**Computed band gaps of crystals that contain selenium**

The following table collects the calculated band gaps of 9 crystals that contain selenium. The calculations were carried out in VASP at the r2SCAN level. Before these calculations, the structures were relaxed with PBE. No calculation enters the mean atomic mass, which is given by the formula of each crystal.

| crystal | mean atomic mass (u) | band gap (eV) |
|---|---|---|
| Zn5Se2S3 (R3m) | 58 | 1.93 |
| Cd5PbSe6 (P3m1) | 104 | 1.19 |
| CdSe (wurtzite) | 96 | 1.01 |
| Cd5TeSe2S2 (I-4m2) | 91 | 0.85 |
| Pb2TeSe (P4/mmm) | 155 | 0.50 |
| KFe2Se3 (Cmcm) | 65 | 0.00 |
| SrLi2Ta2Se7 (I4/mmm) | 85 | 0.00 |
| GeSb2Te2Se2 (Pmm2) | 104 | 0.00 |
| Hf2SnSe6 (Immm) | 106 | 0.00 |

Within this table, the band gap and the mean atomic mass show no clear relation. Of the crystals listed, 3 contain cadmium. Their mean band gap is 1.02 eV, while that of the others is 0.40 eV.